Crystals of space group I4/mmm that contain bismuth, with volume per atom, density and formation energy

Here are 12 crystals of space group I4/mmm that contain bismuth. The volume per atom, density and formation energy in each row come from PET-OMat-S calculations run in UPET 0.3.1.

```
crystal,volume per atom (Å³),density (g/cm³),formation energy (eV/atom)
Cs2InBiBr4Cl2,41.4,3.9,-1.4188
Ba2Bi,46.4,5.8,-0.7612
BaMnBiP,27.5,6.5,-0.5477
K5Sr2Bi3,45.4,3.7,-0.5284
BaMnBiAs,29.6,6.7,-0.5153
Rb5Sr2Bi3,49.4,4.1,-0.5002
CaMnBiAs,24.6,6.4,-0.4388
Li4MgBi3,23.1,6.1,-0.3279
SrVBi2,30.5,7.6,-0.1914
PdBi2,25.7,11.3,-0.1821
Ni4Sn2BiSb,18.6,9.0,0.1029
ZnBi2,27.3,9.8,0.1476
```

Crystals with a higher density mostly have a higher formation energy too. Compare BaMnBiP and Rb5Sr2Bi3. The density of BaMnBiP is higher, 6.5 g/cm³ against 4.1 g/cm³, but its formation energy is lower: −0.5477 eV/atom against −0.5002 eV/atom. Compare BaMnBiAs with Li4MgBi3 as well. The density is higher for BaMnBiAs (6.7 g/cm³) than for Li4MgBi3 (6.1 g/cm³), and still the formation energy of BaMnBiAs is lower: −0.5153 eV/atom against −0.3279 eV/atom. Split the table: 3 crystals contain strontium. Their mean density is 5.1 g/cm³, against 7.3 g/cm³ for the rest. The density ranges from 3.7 g/cm³ for K5Sr2Bi3 up to 11.3 g/cm³ for PdBi2.

Whether all of these crystals can be made is not something these calculations show. Some are known only on paper.